Minimum optical phonon frequency, elastic constant C12 and volume per atom of crystals that contain phosphorus from calculation

The following table gives calculated values of minimum optical phonon frequency, elastic constant C12 and volume per atom for 10 crystals that contain phosphorus. The calculations were carried out in VASP 6.6.1 at the PBEsol level.

| crystal | min. optical phonon at Γ (cm⁻¹) | C12 (GPa) | volume per atom (Å³) |
|---|---|---|---|
| BaPd2SbP (P4mm) | 79 | 36 | 22.574 |
| BaNi2AsP (I4mm) | 73 | 22 | 18.651 |
| Nb2AsP (P-6m2) | 210 | 108 | 16.324 |
| In5Sb3P2 (R3m) | 25 | 35 | 30.794 |
| In4BiP3 (I-42m) | 43 | 44 | 28.065 |
| Al2AsP (I-42d) | 105 | 60 | 21.647 |
| B3AsPN (P3m1) | 146 | 169 | 10.394 |
| Al4Sb3P (P-43m) | 65 | 45 | 26.854 |
| AlGa3PN3 (P3m1) | 68 | 92 | 13.004 |
| K2TaPO6 (Fm-3m) | 201 | 122 | 10.495 |

The elastic constant C12 of B3AsPN, 169 GPa, is the highest in the set, whereas that of BaNi2AsP, 22 GPa, is the lowest. Crystals with a larger volume per atom tend to have a lower elastic constant C12, although the trend is not strict. Not all crystals follow the trend, as In4BiP3 and BaNi2AsP show. The volume per atom is larger for In4BiP3 (28.065 Å³ versus 18.651 Å³), but the elastic constant C12 of In4BiP3, 44 GPa, is higher than that of BaNi2AsP, 22 GPa.